Calculations with PBEsol in VASP 6.6.1 supply the formation energies of 12 crystals of space group Im-3m, and these values make up the table below. The column of mean atomic masses is derived from the formulas and not from the calculations.

| crystal | formation energy (eV/atom) | mean atomic mass (u) |
|---|---|---|
| Cs4Sn3PbF12 | −2.476 | 66.1 |
| Cs3RbPb4Br12 | −1.388 | 113.6 |
| Zr4Co7Ge6 | −0.692 | 71.4 |
| Hf4Co7Ge6 | −0.673 | 91.9 |
| Ti4Co7Ge6 | −0.593 | 61.2 |
| Y3ScAg4 | −0.316 | 92.9 |
| Ca3Cd8 | −0.252 | 92.7 |
| CrGa4 | −0.159 | 66.2 |
| MnAl4 | −0.072 | 32.6 |
| Mn12Al3Ga | −0.003 | 50.6 |
| TeSe3 | 0.086 | 91.1 |
| PtRu7 | 0.628 | 112.8 |

Among these crystals, PtRu7 has the highest formation energy and Cs4Sn3PbF12 the lowest. In this table, the mean atomic mass and the formation energy show no clear relation to each other. The crystals Cs3RbPb4Br12 and PtRu7 have nearly the same mean atomic mass (113.6 u and 112.8 u) but clearly different formation energies (−1.388 eV/atom and 0.628 eV/atom).